Crystals of space group Pmm2: minimum direct gap, bulk modulus and maximum zone-centre phonon frequency without LO shift

Calculations with PBEsol in VASP 6.6.1 were carried out for 13 crystals of space group Pmm2, and the resulting minimum direct gap, bulk modulus and maximum zone-centre phonon frequency without LO shift are tabulated below.

```
crystal     minimum direct gap (eV)  bulk modulus (GPa)  max. phonon at Γ, no LO shift (cm⁻¹)
SrSn2PbO6                      2.13              144.58                                735.13
SrTi2PbO6                      2.19              127.57                                717.34
Si11Ge                         0.54               91.80                                503.88
Si7Ge                          0.54               90.82                                500.87
Si7Sn                          0.28               84.35                                495.91
NaZn2TlF6                      4.29               76.09                                469.96
Cs2TaNbO6                      2.69               70.33                                865.94
Zn3HgSe2S2                     0.65               67.28                                302.49
Mg3HgSe2S2                     1.35               53.19                                355.84
MgZn5Te6                       1.34               47.38                                268.93
Cd4Te3S                        0.44               45.27                                255.54
Mg3HgTe3S                      1.07               40.58                                339.93
CaHgAsI                        1.52               19.08                                234.68
```

- A bulk modulus of 144.58 GPa is calculated for SrSn2PbO6, the highest value in the table. The lowest, 19.08 GPa, belongs to CaHgAsI.
- Where the maximum zone-centre phonon frequency without LO shift is higher, the bulk modulus is usually higher too.
- This does not hold for Cs2TaNbO6 and Si11Ge. The maximum zone-centre phonon frequency without LO shift of Cs2TaNbO6 is higher, 865.94 cm⁻¹ against 503.88 cm⁻¹, while its bulk modulus is lower, 70.33 GPa against 91.80 GPa.